**Results for ionisation energy, electron affinity and surface energy of films that contain platinum**

The table lists the ionisation energy, electron affinity and surface energy of 9 films that contain platinum, as calculated with PBE in Quantum ESPRESSO.

<table>
<tr><th>crystal</th><th>crystal structure</th><th>film</th><th>ionisation energy (eV)</th><th>electron affinity (eV)</th><th>surface energy (J/m²)</th></tr>
<tr><td>NiPt3S4(110)</td><td>Pmmm</td><td>14.9 Å</td><td>5.343</td><td>5.313</td><td>0.61</td></tr>
<tr><td>K2PtBr6(111)</td><td>Fm-3m</td><td>6.1 Å</td><td>6.288</td><td>4.724</td><td>0.05</td></tr>
<tr><td>PtSnSe(001)</td><td>P2_13</td><td>9.5 Å</td><td>5.064</td><td>4.634</td><td>0.72</td></tr>
<tr><td>PtSiS(001)</td><td>P2_13</td><td>5.8 Å</td><td>5.548</td><td>4.631</td><td>0.31</td></tr>
<tr><td>Cs2PtI3Cl3(11-20)</td><td>R3m</td><td>4.0 Å</td><td>5.934</td><td>4.303</td><td>0.08</td></tr>
<tr><td>TiPtGe(110)</td><td>half-Heusler</td><td>10.6 Å</td><td>4.289</td><td>4.238</td><td>1.91</td></tr>
<tr><td>TiPtSiGe(100)</td><td>Pmn2_1</td><td>3.6 Å</td><td>4.065</td><td>4.039</td><td>1.27</td></tr>
<tr><td>TiPtSi2(100)</td><td>Pmn2_1</td><td>3.6 Å</td><td>3.856</td><td>3.821</td><td>1.42</td></tr>
<tr><td>LuPtBi(110)</td><td>half-Heusler</td><td>9.4 Å</td><td>3.733</td><td>3.645</td><td>1.00</td></tr>
</table>

Where the surface energy is higher, the ionisation energy is mostly lower. One exception is given by TiPtGe(110), whose surface energy (1.91 J/m²) is higher than that of LuPtBi(110) (1.00 J/m²) while its ionisation energy (4.289 eV) is higher than that of LuPtBi(110) (3.733 eV). The highest surface energy in the table is found for TiPtGe(110) (1.91 J/m²), the lowest for K2PtBr6(111) (0.05 J/m²).